**Table of volumes per atom for crystals of two elements**

We calculated the volumes per atom of 18 crystals of two elements with SevenNet-l3i5+D3(BJ) in SevenNet, and the table summarizes the results. No calculation was needed for the mean atomic mass, since it follows from the formula.

```
crystal	structure	volume per atom (Å³)	mean atomic mass (u)
Al2O3	R-3	9.00	20.4
TiO2	P4_2/nmc	9.85	26.6
TiO2	Pbca	10.83	26.6
HfO2	Pca2_1	11.09	70.2
GeO2	P3_221	13.77	34.9
CaF2	rutile	16.04	26.0
PbO	Pbcm	19.55	111.6
MoSe2	P6_3/mmc	20.07	84.6
MgCl2	CdI2 type	21.65	31.7
CaS	rock salt	22.42	36.1
Na3Sb	Fm-3m	24.77	47.7
HgSe	P3_221	26.13	139.8
SnO2	R32	26.79	50.2
Bi8Te9	R-3m	33.68	165.9
MgI2	R-3m	33.86	92.7
InSb	wurtzite	35.09	118.3
KI	CsCl type	38.20	83.0
PbI2	CdI2 type	41.99	153.7
```

The volume per atom is largest for PbI2 (41.99 Å³) and smallest for Al2O3 (9.00 Å³). The mean atomic mass and the volume per atom tend to go together in this table: a higher mean atomic mass usually comes with a larger volume per atom. HfO2 and MgCl2 go against this trend. HfO2 has the higher mean atomic mass of the two (70.2 u against 31.7 u), yet its volume per atom (11.09 Å³) is smaller than that of MgCl2 (21.65 Å³).